This table gives the band gap and mean nearest-neighbour distance of 9 films that contain oxygen as calculated with PBEsol in VASP 6.6.1.

| crystal | crystal structure | film | band gap (eV) | mean nearest-neighbour distance (Å) |
|---|---|---|---|---|
| CdSe2O5(001) | C2/c | 7.8 Å | 3.11 | 1.772 |
| NbNO(001) | P2_1/c | 10.2 Å | 1.57 | 1.947 |
| SnSiO4(010) | Pc | 16.0 Å | 2.67 | 1.684 |
| NaReO4(001) | I4_1/a | 5.8 Å | 3.65 | 1.862 |
| Zn2SiO4(010) | Pbam | 4.7 Å | 1.72 | 1.819 |
| Sr2PdO3(001) | Immm | 12.7 Å | 0.27 | 2.167 |
| Ir3RuO8(010) | Cmmm | 9.5 Å | 0.00 | 1.943 |
| Sc2S2O(0001) | – | 7 Å, S at the surface | 0.00 | 2.320 |
| TiO2(101) | I4_1/amd | 10.5 Å | 2.50 | 1.863 |

In most pairs of crystals, the one with the larger band gap has the smaller mean nearest-neighbour distance. NaReO4(001) and SnSiO4(010) go against this tendency: NaReO4(001) has the larger band gap (3.65 eV against 2.67 eV), yet its mean nearest-neighbour distance is larger, 1.862 Å against 1.684 Å.